Calculated elastic constant C44, elastic constant C33 and minimum direct gap for crystals that contain zirconium

Here we give calculated elastic constant C44, elastic constant C33 and minimum direct gap for 10 crystals that contain zirconium. All values come from PBEsol runs in VASP.

| crystal | structure | C44 (GPa) | C33 (GPa) | minimum direct gap (eV) |
|---|---|---|---|---|
| Ca2ZrTiO6 | P4mm | 21.6 | 98.40 | 3.0 |
| ZrO2 | P4_2/mnm | 94.1 | 459.45 | 3.6 |
| BaZrAl2O6 | P4/mmm | 145.6 | 354.51 | 2.1 |
| ZrPbN2 | R-3m | 77.8 | 318.68 | 1.1 |
| ZrPbSeO2 | P4/mmm | 20.5 | 155.80 | 1.0 |
| ZrHfO4 | P-4m2 | 29.5 | 325.15 | 4.3 |
| Li2ZrWO6 | P4/m | 54.9 | 471.12 | 2.1 |
| ZrTiCo2As2 | P-4m2 | 88.8 | 301.72 | 1.4 |
| ZrHfS4 | I-4m2 | 11.2 | 46.56 | 0.6 |
| SrZrAl2O6 | P4/mmm | 148.7 | 381.13 | 2.3 |

Broadly, a higher elastic constant C33 goes with a higher elastic constant C44 in this set. Despite an elastic constant C33 of 471.12 GPa, higher than the 354.51 GPa of BaZrAl2O6, Li2ZrWO6 has an elastic constant C44 of 54.9 GPa, which is lower than the 145.6 GPa of BaZrAl2O6. In this set, the elastic constant C44 is highest for SrZrAl2O6 (148.7 GPa) and lowest for ZrHfS4 (11.2 GPa). Not all of these crystals are necessarily possible to make, since some exist only on paper, and calculations of this kind cannot decide this.